# Table of calculated Fermi velocities: crystals that contain copper

The table reports Fermi velocities for 17 crystals that contain copper. These values were not measured but calculated, with PBEsol in FLEUR MaX-R8.1. It should be kept in mind that the mean atomic mass follows from the formula and is not a calculated result.

```
crystal             mean atomic mass (u)  mean Fermi velocity (×10⁵ m/s)
CuPt (WC type)                    129.31                             7.2
Ta2CoCu (Amm2)                    121.09                             1.9
InCuAgIr (Pmmm)                   119.61                             6.8
Cu2AgAu (Pmm2)                    107.98                             9.2
Cu3Au (Cu3Au type)                 96.90                             8.5
CuAgRu (I4mm)                      90.83                             3.7
TiTaCu2 (Heusler)                  88.98                             2.0
NbCoCuAg (Pmmm)                    80.81                             3.5
InCu3 (P-3m1)                      76.36                             8.7
Cu3Ru (Cmmm)                       72.93                             4.9
GaCuSe2 (P4/mmm)                   72.80                             7.7
ScZrCu2 (Pm)                       65.82                             2.0
GaCu3 (Pmmm)                       65.09                             9.8
Ti2CuRu (P4mm)                     65.09                             2.7
NiCu2 (I4/mmm)                     61.93                             4.6
CoCu (R-3m)                        61.24                             3.4
CoNiCu2 (P3m1)                     61.18                             3.2
```

The mean atomic mass and the Fermi velocity do not appear to be related in any systematic way here. The highest Fermi velocity in the table is found for GaCu3 (9.8 ×10⁵ m/s), and the lowest Fermi velocity for Ta2CoCu (1.9 ×10⁵ m/s).